All values below are calculated results, not measurements: change in volume per atom and distance to the site's neighbours of 12 point defects in crystals that contain boron, obtained with PBEsol using VASP.

```
crystal	crystal structure	defect	change in volume (%)	mean distance to neighbours (Å)
LaRh3B	Pm-3m	12.5% Al	2.7	2.29
GaBAs2	R3m	Sn-doped, cell of 28 atoms	2.0	2.54
Mg3BN3	P6_3/mmc	Ge-doped, cell of 42 atoms	4.2	1.89
CrB4	Immm	16.7% V	1.0	2.17
B2SbAs	R3m	Si-doped, cell of 32 atoms	2.7	2.39
AlB3P4	P-4m2	6.25% Se	1.1	2.14
LiBO2	I-42d	25% Zn	14.0	1.90
Al3GaB2N6	P31m	16.7% Hg	6.2	2.18
AlBAsN	Cm	11.1% Sn, −1.5% biaxial strain in the (10-10) plane	0.8	2.20
GaB5As6	Pmm2	Pb-doped, cell of 24 atoms	7.7	2.61
B3PN2	P3m1	5.56% O	0.6	1.79
AlBSb2	R3m	Zn-doped, cell of 28 atoms	1.8	2.62
```

Of all entries, LiBO2 with 25% Zn has the largest change in volume per atom, at 14.0 %. B3PN2 with 5.56% O has the smallest, at 0.6 %. In this set, change in volume per atom does not follow distance to the site's neighbours in any clear way. The distance to the site's neighbours of Pb-doped GaB5As6 (2.61 Å) is close to that of Zn-doped AlBSb2 (2.62 Å). Their change in volume per atom values, 7.7 % and 1.8 %, are not.